This table holds 11 crystals of the CsCl type. Each row gives the shear modulus, density and elastic constant C11, calculated with LDA in Quantum ESPRESSO 7.5.

\begin{tabular}{lrrr}
\hline
crystal & shear modulus (GPa) & density (g/cm³) & C11 (GPa) \\
\hline
YMg & 22.2 & 3.7 & 57.2 \\
LaCd & 17.9 & 7.5 & 63.0 \\
ScCd & 37.1 & 6.5 & 106.2 \\
AlRh & 103.7 & 8.4 & 332.8 \\
AlIr & 101.5 & 13.9 & 343.5 \\
VRu & 88.7 & 9.9 & 379.7 \\
MnSi & 128.3 & 6.7 & 399.3 \\
TiFe & 102.8 & 7.2 & 439.2 \\
TiRu & 118.8 & 9.0 & 472.0 \\
FeSi & 130.6 & 7.0 & 485.2 \\
VMn & 128.8 & 7.9 & 560.7 \\
\hline
\end{tabular}

As a rule, a higher elastic constant C11 comes with a higher shear modulus. The rule is a tendency, not a law. An exception is VRu against AlRh: VRu has the higher elastic constant C11 of the two (379.7 GPa against 332.8 GPa), yet its shear modulus of 88.7 GPa is lower than that of AlRh (103.7 GPa). At the top of the shear modulus scale stands FeSi, with 130.6 GPa. At the bottom stands LaCd, with 17.9 GPa.